# A table of band gaps for crystals that contain oxygen

Using GLLB-SC in GPAW, we obtained the band gaps of 10 crystals that contain oxygen. The table shows them. We used structures relaxed with rev-vdW-DF2. The mean atomic mass comes from the chemical formula, not from the calculations.

```
crystal	structure	band gap (eV)	mean atomic mass (u)
MoBr2O2	Cc	1.987	57.55
SnPb3O4	P4mm	2.137	100.54
GePb7O8	Cm	2.376	103.19
SnO	Cmc2_1	2.565	67.35
SnO	Pmn2_1	2.643	67.35
WMoO6	P2_1/m	2.723	46.97
WMoO6	Pm	2.866	46.97
CaSnO2	P4mm	3.029	47.70
MoO3	P2_1/m	3.341	35.99
GeO	Pbcm	3.746	44.31
```

The band gap largely runs against the mean atomic mass. Crystals with a higher mean atomic mass mostly show a smaller band gap. Compare GePb7O8 with MoBr2O2. The mean atomic mass of GePb7O8 is higher, at 103.19 u against 57.55 u. But its band gap is larger, at 2.376 eV against 1.987 eV. The band gap ranges from 1.987 eV for MoBr2O2 to 3.746 eV for GeO.